The table below lists the volume per atom, density and formation energy of 11 crystals that contain tungsten, calculated with r2SCAN in VASP. The mean atomic mass is derived from the formula alone and does not come from the calculations.

| crystal | structure | volume per atom (Å³) | density (g/cm³) | formation energy (eV/atom) | mean atomic mass (u) |
|---|---|---|---|---|---|
| AgW | Cmmm | 16.551 | 14.633 | 0.722 | 146 |
| TaW3Si8 | Cmmm | 13.681 | 9.681 | −0.319 | 80 |
| NbW2Mo | P4mm | 16.270 | 14.200 | −0.055 | 139 |
| TiW3Si5 | Cm | 13.977 | 9.766 | −0.260 | 82 |
| VWN2 | Imm2 | 9.422 | 11.579 | −0.877 | 66 |
| HfW2MoN4 | P-3m1 | 10.447 | 13.871 | −0.636 | 87 |
| WMo3N4 | P-6m2 | 10.163 | 10.778 | −0.384 | 66 |
| TiW3 | Ama2 | 16.164 | 15.394 | 0.068 | 150 |
| TaNbW12 | Cmmm | 16.211 | 18.145 | −0.031 | 177 |
| W3Mo2 | C2/m | 15.861 | 15.566 | −0.002 | 149 |
| WO3 | Pbca | 13.709 | 7.021 | −2.309 | 58 |

In most cases, a crystal with a higher mean atomic mass also has a higher formation energy. Comparing TaNbW12 with AgW gives a counterexample. The mean atomic mass is higher for TaNbW12 (177 u against 146 u), while the formation energy is lower (−0.031 eV/atom against 0.722 eV/atom). Of the crystals in the table, AgW has the highest formation energy (0.722 eV/atom) and WO3 the lowest (−2.309 eV/atom).